Using revTPSS as implemented in VASP, the mean nearest-neighbour distance and minimum direct gap of 9 crystals that contain silicon were calculated. The results are shown below.

\begin{tabular}{lrrr}
\hline
crystal & structure & mean nearest-neighbour distance (Å) & minimum direct gap (eV) \\
\hline
SiSn & P3m1 & 2.60 & 0.39 \\
SiGe & P6\_3mc & 2.40 & 0.70 \\
Si3Ge & P3m1 & 2.37 & 0.75 \\
HfSiO4 & R-3m & 1.95 & 1.74 \\
Si3PbC4 & P3m1 & 1.91 & 0.95 \\
SiGeSn2O8 & Imm2 & 1.87 & 1.67 \\
TiSi3O8 & P2/m & 1.81 & 1.20 \\
SiC7 & P-43m & 1.63 & 2.79 \\
SiO2 & P3\_221 & 1.62 & 6.27 \\
\hline
\end{tabular}

Of all entries, SiSn has the smallest minimum direct gap at 0.39 eV, and SiO2 the largest at 6.27 eV. As a rule, though with some exceptions, the crystals with the larger mean nearest-neighbour distances have the smaller minimum direct gaps. Not every pair follows the pattern. For HfSiO4 and TiSi3O8, the mean nearest-neighbour distances are 1.95 Å and 1.81 Å, so HfSiO4 has the larger mean nearest-neighbour distance, yet the minimum direct gaps are 1.74 eV and 1.20 eV, and the minimum direct gap of HfSiO4 is the larger one.